**Table of Poisson's ratio, mean nearest-neighbour distance, density and estimated Vickers hardness for crystals of three elements**

Here we collect the Poisson's ratio, mean nearest-neighbour distance, density and estimated Vickers hardness of 12 crystals of three elements. The values come from calculations with GFN1-xTB, run in tblite.

```
crystal	structure	Poisson's ratio	mean nearest-neighbour distance (Å)	density (g/cm³)	estimated Vickers hardness (GPa)
Si3Ge3Sn2	P3m1	0.375	2.502	4.460	2.70
In3As2P	C222	0.368	2.598	5.282	2.52
Si2GeSn5	Cm	0.354	2.631	5.149	2.89
Ge5Sn2C	R3m	0.351	2.351	5.619	3.54
In5AsP4	I-4	0.345	2.588	4.779	3.38
Si3Ge5Sn4	Cm	0.332	2.482	4.886	3.87
Si7GeSn4	Cm	0.329	2.457	4.071	4.22
Si5Ge2Sn	Amm2	0.314	2.446	3.568	5.02
Si5Ge6Sn	Pm	0.294	2.463	4.042	5.34
Ga5SbAs4	Imm2	0.286	2.510	5.113	4.21
Al6P5N	C222	0.284	2.270	2.304	5.49
Ga4SbP3	Amm2	0.283	2.461	4.282	5.01
```

In most cases, a higher estimated Vickers hardness comes with a lower Poisson's ratio. Si5Ge2Sn and Ga5SbAs4 break the pattern. The estimated Vickers hardness is 5.02 GPa for Si5Ge2Sn and 4.21 GPa for Ga5SbAs4. The Poisson's ratio is 0.314 for Si5Ge2Sn and 0.286 for Ga5SbAs4, so that of Si5Ge2Sn is higher. This is not the only exception. For Si5Ge6Sn and Ga4SbP3, the estimated Vickers hardness is 5.34 GPa and 5.01 GPa, so Si5Ge6Sn has the higher estimated Vickers hardness. The Poisson's ratio is 0.294 for Si5Ge6Sn and 0.283 for Ga4SbP3, so the Poisson's ratio of Si5Ge6Sn is higher.